# The substitution energy, distance to the site's neighbours and change in volume per atom of point defects in crystals that contain tungsten

Calculations with MACE-MPA-0 in MACE 0.3.16 give the substitution energy, distance to the site's neighbours and change in volume per atom for each of the 13 point defects in crystals that contain tungsten in the table.

| crystal | crystal structure | defect | substitution energy (eV) | mean distance to neighbours (Å) | change in volume (%) |
|---|---|---|---|---|---|
| TiAl6W | P4/mmm | Mo-doped, cell of 32 atoms | -0.55 | 2.77 | 0.26 |
| ZrHfW4 | F-43m | Mo-doped, cell of 24 atoms | 1.84 | 3.17 | -0.93 |
| Al4W | I4/m | V-doped, cell of 25 atoms | 0.02 | 2.73 | -0.01 |
| W | bcc | Cr-doped, cell of 32 atoms | 0.27 | 2.72 | -0.68 |
| Al10WMo | P312 | Pb-doped, cell of 36 atoms | 2.08 | 2.86 | 1.74 |
| WMoSi2Ge2 | Amm2 | Mn-doped, cell of 36 atoms | 0.27 | 2.62 | -0.93 |
| CoWP | Pnma | Ni-doped, cell of 24 atoms | 0.34 | 2.26 | 0.36 |
| Co3W | P6_3/mmc | V-doped, cell of 24 atoms | -0.32 | 2.53 | -0.69 |
| WMoSi4 | P4/mmm | V-doped, cell of 24 atoms | -0.24 | 2.60 | -0.45 |
| Al5CuWMo | P4/mmm | Ni-doped, cell of 32 atoms | 0.10 | 2.67 | -0.09 |
| W7Mo | C2/m | Zr-doped, cell of 24 atoms | -0.02 | 2.79 | 1.31 |
| WN | WC type | Ti-doped, cell of 36 atoms | -2.91 | 2.17 | -0.21 |
| CrWMo2N4 | P-3m1 | In-doped, cell of 32 atoms | 2.86 | 2.24 | 2.58 |

The change in volume per atom does not rise or fall with the substitution energy in any consistent manner here. The highest substitution energy belongs to In-doped CrWMo2N4, at 2.86 eV. The lowest substitution energy belongs to Ti-doped WN, at -2.91 eV. Each defect is neutral, and its energy is counted for atoms exchanged with the pure elements.